For 11 crystals that contain selenium, the density, band gap and volume per atom were calculated with LDA, using SIESTA. The values are collected below. Unlike the other columns, the mean atomic mass comes from the formula, not from the calculations.

```
crystal      structure  density (g/cm³)  mean atomic mass (u)  band gap (eV)  volume per atom (Å³)
NbSe2F            Amm2            4.421                 67.46           0.00                 25.34
Ge2Se3S           P3m1            5.419                 69.04           0.00                 21.16
GeBiSbSe4        I-4m2            6.465                102.75           0.00                 26.39
Cd4Te3Se         P-43m            6.084                113.93           0.57                 31.09
TaNbW2TeSe7         Cm            8.873                110.16           0.00                 20.62
Hf2SeS3             Cm            6.910                 88.69           0.43                 21.31
TiTaSe2S2         C2/m            6.479                 75.15           0.00                 19.26
Zn4SeS3           Amm2            4.720                 54.58           1.94                 19.20
Mg3Zn3Te5Se       P3m1            4.638                 82.17           1.01                 29.42
Mg3TeSeS          P3m1            3.212                 51.92           1.47                 26.84
ZnCu2GeSe4       I-42m            5.607                 72.62           0.00                 21.51
```

The density ranges from 3.212 g/cm³ for Mg3TeSeS up to 8.873 g/cm³ for TaNbW2TeSe7. The density and the mean atomic mass tend to go together. A higher density usually comes with a higher mean atomic mass. Compare Hf2SeS3 and Cd4Te3Se: the density is 6.910 g/cm³ for Hf2SeS3 and 6.084 g/cm³ for Cd4Te3Se, while the mean atomic mass is 88.69 u and 113.93 u. So here the higher density goes with the lower mean atomic mass. Cd4Te3Se has the heavier atoms but still the lower density. This follows from the larger volume per atom in Cd4Te3Se: 31.09 Å³, against 21.31 Å³ in Hf2SeS3. Density is mean atomic mass over volume per atom, and the volume difference outweighs the mass difference. A further case is Ge2Se3S compared with Mg3Zn3Te5Se. Although Ge2Se3S has the higher density of the two, at 5.419 g/cm³ against 4.638 g/cm³, it shows the lower mean atomic mass, 69.04 u against 82.17 u. Volume per atom: 29.42 Å³ for Mg3Zn3Te5Se, 21.16 Å³ for Ge2Se3S. This explains why Mg3Zn3Te5Se is the less dense of the two although its atoms are heavier. Density is mass over volume, and here the volume wins. A similar density does not mean a similar mean atomic mass: Zn4SeS3 and Mg3Zn3Te5Se have densities of 4.720 g/cm³ and 4.638 g/cm³ but mean atomic masses of 54.58 u and 82.17 u.

Calculations of this kind do not show whether all of these crystals can be made. Some of them exist only on paper.